The table below lists the band gap and energy above the bulk of 11 sheets that contain sulfur, as calculated with PBE+D3(BJ) in GPAW 26.7.0.

```
crystal,form,band gap (eV),energy above the bulk (J/m²)
ReTeS,4 layers,0.00,0.71
W2Mo2SeS7,2 layers,1.12,0.56
W3MoS8,2 layers,1.26,0.57
HfTiS6,2 layers,0.28,0.44
NbWSe2S2,single layer,0.00,0.63
CuH2SO5,single layer,0.61,0.70
PtSnTeSeS2,2 layers,0.00,0.52
W2TeS3,4 layers,0.00,0.71
TiSnSe2S2,3 layers,0.00,0.38
NbW2Se2S4,2 layers,0.00,0.65
TiWMoS6,2 layers,0.23,0.58
```

For CuH2SO5 and W2TeS3 the energy above the bulk is nearly identical (0.70 J/m² and 0.71 J/m²), while the band gap differs noticeably (0.61 eV and 0.00 eV). Comparing the energy above the bulk with the band gap across the table reveals no evident trend. Of the crystals listed, 3 contain titanium. Their energy above the bulk averages 0.47 J/m², while the remaining crystals average 0.63 J/m².